The maximum atomic spin moments listed here for 6 crystals of two elements are calculated values. We obtained them with PBE in GPAW. The atomic positions and cell shapes were taken from a prior relaxation with PBEsol. Unlike the other columns, the mean atomic mass does not come from the calculations but from the formula of each crystal.

```
crystal  structure  max. spin moment of an atom (μB)  mean atomic mass (u)
Tl3Co     P4_2/mnm                              0.89                168.02
Fe13Sn3      Pm-3m                              2.55                 67.63
FeGe2       I4/mcm                              1.27                 67.03
Co2Ge         Pnma                              0.58                 63.50
Co3Si2       P-6m2                              0.58                 46.59
NiF2        rutile                              1.64                 32.23
```

If you separate the 3 crystals that contain cobalt from the others, their mean maximum atomic spin moment is 0.68 μB, against 1.82 μB for the remainder. Sorting by maximum atomic spin moment does not put the crystals in any recognisable order of mean atomic mass.